The Fermi velocity and density of states near the Fermi level shown in the table for 17 crystals of two elements are not measured but computed, using r2SCAN as implemented in GPAW 26.7.0. It should be kept in mind that the geometries come from a prior relaxation with PBE. Mean atomic mass is included for comparison, but it comes from the formula and not from the calculations.

| crystal | mean atomic mass (u) | mean Fermi velocity (×10⁵ m/s) | DOS within 0.2 eV of the Fermi level (states/eV per atom) |
|---|---|---|---|
| AlCu3 (Fm-3m) | 54.4 | 12.237 | 0.3 |
| BSb (CsCl type) | 66.3 | 14.346 | 0.5 |
| LaSe (rock salt) | 108.9 | 6.961 | 0.6 |
| CoSi2 (fluorite) | 38.4 | 7.713 | 0.3 |
| AlAg (WC type) | 67.4 | 10.397 | 0.2 |
| TiW (R-3m) | 115.9 | 3.875 | 1.4 |
| Al3Ag (P-6m2) | 47.2 | 11.037 | 0.3 |
| ZrPd (CsCl type) | 98.8 | 4.964 | 1.1 |
| NbN (rock salt) | 53.5 | 8.896 | 0.4 |
| InTe (rock salt) | 121.2 | 9.402 | 0.5 |
| CoPd (WC type) | 82.7 | 3.600 | 0.9 |
| NbMo (Cmmm) | 94.4 | 7.692 | 0.6 |
| HfN (rock salt) | 96.2 | 11.011 | 0.3 |
| ZrTi (CsCl type) | 69.5 | 3.125 | 2.1 |
| Pt2Rh (CdI2 type) | 164.4 | 3.610 | 1.8 |
| ZrAs (rock salt) | 83.1 | 7.421 | 0.5 |
| BeNi (CsCl type) | 33.9 | 4.509 | 0.5 |

As a tendency, the crystals whose Fermi velocity is higher show a lower density of states near the Fermi level, even if a few do not fit. BSb and CoSi2 run against this tendency. BSb has the higher Fermi velocity (14.346 ×10⁵ m/s against 7.713 ×10⁵ m/s), while its density of states near the Fermi level of 0.5 states/eV per atom is higher than the 0.3 states/eV per atom of CoSi2. A close similarity in Fermi velocity does not guarantee one in density of states near the Fermi level. CoPd (3.600 ×10⁵ m/s) and Pt2Rh (3.610 ×10⁵ m/s) are a case in point, with a density of states near the Fermi level of 0.9 states/eV per atom and 1.8 states/eV per atom.